The following values of defect formation energy and gap between filled and empty levels were obtained by calculation for 13 point defects in crystals that contain carbon. All calculations used PBEsol as implemented in VASP 6.6.1.

| crystal | crystal structure | defect | defect formation energy (eV) | gap between filled and empty levels (eV) |
|---|---|---|---|---|
| Si14GeC | P-4m2 | O interstitial, cell of 33 atoms | -3.0 | 0.19 |
| Al2TeC | R3m | H interstitial, cell of 65 atoms | -0.2 | 0.00 |
| Si7Sn2C | Cm | C-on-Sn antisite (site 1 of 2), cell of 30 atoms | 0.8 | 0.06 |
| Hf2Si3C5 | P3m1 | Si-on-C antisite (site 4 of 5), cell of 30 atoms | 1.7 | 0.73 |
| MgH4C4O4 | C2 | H interstitial, cell of 27 atoms | 2.1 | 0.87 |
| Si8Ge3C5 | P-4 | C vacancy (site 4 of 4), cell of 31 atoms | 2.3 | 0.00 |
| Si6Ge3Sn2C | P1 | C-on-Ge antisite (next to 1 C), cell of 36 atoms | 2.6 | 0.00 |
| ZnCO3 | R-3c | O interstitial, cell of 41 atoms | 2.9 | 3.45 |
| Si2C3 | I-4m2 | He interstitial, cell of 51 atoms | 3.1 | 1.32 |
| SiC | zinc blende | Si-on-C antisite, cell of 54 atoms | 3.8 | 0.51 |
| B4C | R-3m | B vacancy (next to 6 B), cell of 29 atoms | 5.0 | 0.00 |
| Si5GeC6 | P3m1 | Cu interstitial, cell of 49 atoms | 5.3 | 0.00 |
| CaMgC2O6 | R-3 | Mg vacancy, cell of 39 atoms | 9.3 | 0.03 |

The values of the defect formation energy and of the gap between filled and empty levels appear unrelated in this table. Of the crystals listed, 3 contain oxygen. Their mean gap between filled and empty levels is 1.45 eV, while that of the others is 0.28 eV. Each defect is neutral. Atoms added or removed are exchanged with the pure elements, and the energies refer to this.